**Point defects in crystals that contain selenium: change in volume per atom and distance to the site's neighbours**

Using SevenNet-l3i5 in SevenNet, we obtained the change in volume per atom and distance to the site's neighbours of 8 point defects in crystals that contain selenium. The table shows them.

| crystal | crystal structure | defect | change in volume (%) | mean distance to neighbours (Å) |
|---|---|---|---|---|
| InCuSe2 | I-42d | 10% Ni | −0.48 | 2.34 |
| Sn2SeS3 | Ima2 | Sb-doped, cell of 24 atoms | 0.42 | 2.61 |
| Cu2ZnSnSe4 | I-4 | Ir-doped, cell of 32 atoms | −2.75 | 2.41 |
| SnPb3Se4 | Pm-3m | 12.5% Cl | 0.73 | 3.14 |
| Mg6SeSO4 | P-3m1 | P-doped, cell of 48 atoms | 0.01 | 2.48 |
| Ga2Se3 | Cc | Pb-doped, cell of 30 atoms | 2.96 | 2.84 |
| BeSe | zinc blende | Cl-doped, cell of 54 atoms | −0.20 | 2.40 |
| Pb2SeS | R-3m | Te-doped, cell of 28 atoms | 1.24 | 3.19 |

The largest distance to the site's neighbours in the table belongs to Te-doped Pb2SeS (3.19 Å). The smallest distance to the site's neighbours belongs to InCuSe2 with 10% Ni (2.34 Å). Distance to the site's neighbours and change in volume per atom mostly rise together. A larger distance to the site's neighbours usually comes with a larger change in volume per atom. Compare Ir-doped Cu2ZnSnSe4 with InCuSe2 with 10% Ni. The distance to the site's neighbours of Ir-doped Cu2ZnSnSe4 is larger, at 2.41 Å against 2.34 Å. But its change in volume per atom is smaller, at −2.75 % against −0.48 %. The distance to the site's neighbours of Ir-doped Cu2ZnSnSe4 (2.41 Å) is close to that of Cl-doped BeSe (2.40 Å). The change in volume per atom, however, is −2.75 % for Ir-doped Cu2ZnSnSe4 and −0.20 % for Cl-doped BeSe.